Screening results: Fermi velocity and elastic constant C33 for crystals of space group R3m

The table below lists the Fermi velocity and elastic constant C33 of 8 crystals of space group R3m, all calculated with LDA in SIESTA 5.4.2.

| crystal | mean Fermi velocity (×10⁵ m/s) | C33 (GPa) |
|---|---|---|
| SiPbBiSb | 9.775 | 98 |
| ZrMoCN | 5.109 | 493 |
| AlSbP2 | 4.731 | 50 |
| CaSiGe | 4.318 | 139 |
| TaSiC2 | 3.863 | 429 |
| TaS2 | 2.901 | 72 |
| NbS2 | 2.640 | 70 |
| VGe2Sb | 2.485 | 135 |

Among these crystals, ZrMoCN has the highest elastic constant C33, at 493 GPa, while AlSbP2 has the lowest elastic constant C33, at 50 GPa. The Fermi velocity does not follow the elastic constant C33 in any obvious way here. The 3 crystals that contain antimony have a mean elastic constant C33 of 94 GPa, compared with 241 GPa for the rest.